# Table of shear modulus, bulk modulus and volume per atom, crystals of space group P-4m2 that contain carbon

Listed: shear modulus, bulk modulus and volume per atom of 6 crystals of space group P-4m2 that contain carbon. All values were calculated with r2SCAN in the unnamed code.

| crystal | shear modulus (GPa) | bulk modulus (GPa) | volume per atom (Å³) |
|---|---|---|---|
| GePb2C | 19.9 | 58.2 | 25.00 |
| GeSn2C | 46.9 | 80.2 | 21.87 |
| Ge3C | 77.5 | 105.0 | 16.92 |
| Si3C | 94.6 | 132.4 | 14.70 |
| TaNbC2 | 84.0 | 225.9 | 14.02 |
| TaSiC2 | 69.6 | 204.9 | 12.34 |

The volume per atom of GePb2C, 25.00 Å³, is the largest volume per atom in the table. At the other end stands TaSiC2 with 12.34 Å³. As a rule, the bulk modulus falls as the volume per atom rises in this table. TaNbC2 and TaSiC2 run against this. TaNbC2 has the larger volume per atom (14.02 Å³ against 12.34 Å³), but its bulk modulus, 225.9 GPa, is higher than the 204.9 GPa of TaSiC2. Split by whether they contain germanium, the crystals give mean volumes per atom of 21.26 Å³ (3 crystals) and 13.69 Å³ (the rest).